## Mean nearest-neighbour distance, shear modulus, density and transverse speed of sound of crystals that contain sulfur

Below are mean nearest-neighbour distance, shear modulus, density and transverse speed of sound of 20 crystals that contain sulfur. All values come from PET-MAD-S 1.6 calculations in UPET 0.3.1.

| crystal | mean nearest-neighbour distance (Å) | shear modulus (GPa) | density (g/cm³) | transverse speed of sound (km/s) |
|---|---|---|---|---|
| Cu3SbS4 (P1) | 2.2904 | 17 | 4.826 | 1.86 |
| Cd8Te4SeS3 (P3m1) | 2.6358 | 12 | 5.392 | 1.51 |
| Cd12TeSeS10 (P1) | 2.5581 | 15 | 4.929 | 1.77 |
| GaIn2S3 (Immm) | 2.7318 | 27 | 5.168 | 2.28 |
| Ca4S3O (Pm-3m) | 2.7699 | 48 | 2.661 | 4.23 |
| InBH4S (F-43m) | 1.6519 | 2 | 3.869 | 0.70 |
| Zn4HgS5 (R3m) | 2.3493 | 28 | 4.979 | 2.37 |
| MgCd4S5 (I-4) | 2.4958 | 16 | 4.252 | 1.94 |
| In2TeS (R-3m) | 2.9273 | 20 | 6.145 | 1.83 |
| ZnHgSeS (R3m) | 2.4197 | 20 | 6.427 | 1.78 |
| Mg6TeSeS4 (P3m1) | 2.4861 | 19 | 2.671 | 2.67 |
| Mg6SeS5 (P31m) | 2.4614 | 19 | 2.288 | 2.91 |
| Zn4TeSeS2 (P3m1) | 2.3941 | 30 | 4.905 | 2.47 |
| Pb6Te3Se2S (C2/m) | 3.1164 | 22 | 7.898 | 1.66 |
| NaLi3Ga4S8 (P-4) | 2.3415 | 19 | 2.871 | 2.58 |
| Si2Sn2Se7S (P1) | 2.2915 | 13 | 4.258 | 1.76 |
| Mg3Se2S (Imm2) | 2.4973 | 19 | 2.899 | 2.53 |
| Cd4HgTe4S (Imm2) | 2.7254 | 13 | 5.975 | 1.47 |
| MgZnSeS (P3m1) | 2.4335 | 24 | 3.657 | 2.57 |
| Hg5TeS4 (I-4m2) | 2.6041 | 13 | 7.509 | 1.32 |

Where the transverse speed of sound is higher, the shear modulus is mostly higher as well. Against this tendency, Mg6SeS5 has a higher transverse speed of sound than GaIn2S3 (2.91 km/s against 2.28 km/s) and still a lower shear modulus (19 GPa against 27 GPa). The transverse speed of sound is higher for MgCd4S5 (1.94 km/s) than for Pb6Te3Se2S (1.66 km/s), but the shear modulus is lower for MgCd4S5 (16 GPa) than for Pb6Te3Se2S (22 GPa), so this pair is another exception. The highest shear modulus is found for Ca4S3O and the lowest shear modulus for InBH4S, at 48 GPa and 2 GPa.